Computed minimum direct gaps across crystals of three elements

Calculated minimum direct gaps for 9 crystals of three elements (r2SCAN, VASP 6.6.1). Before these runs the structures were relaxed with a different method, PBEsol. The mean atomic mass is not a calculated result but follows from the formula.

```
crystal   structure  minimum direct gap (eV)  mean atomic mass (u)
K6ZnS4       P6_3mc                     2.46                    39
Cu3BiS3         R-3                     0.99                    71
GaAlN2          R3m                     3.20                    31
Si2CO6         C222                     6.73                    18
Ta2Zn2O7      Fd-3m                     2.61                    55
Y3TaO7         Cmme                     2.58                    51
Hf3TiO8        Cmmm                     2.98                    59
Ta3VS10          Pm                     1.08                    65
Si5GeN8        R-3m                     2.99                    23
```

Of all entries, Si2CO6 shows the largest minimum direct gap (6.73 eV) and Cu3BiS3 the smallest (0.99 eV). Where the minimum direct gap is larger, the mean atomic mass tends to be lower.

Hf3TiO8 goes against this: its minimum direct gap is larger than that of K6ZnS4 (2.98 eV against 2.46 eV), yet its mean atomic mass of 59 u is higher than the 39 u of K6ZnS4. For Hf3TiO8 and Si5GeN8 the minimum direct gap is almost equal (2.98 eV, 2.99 eV), while the mean atomic mass is 59 u for the first and 23 u for the second.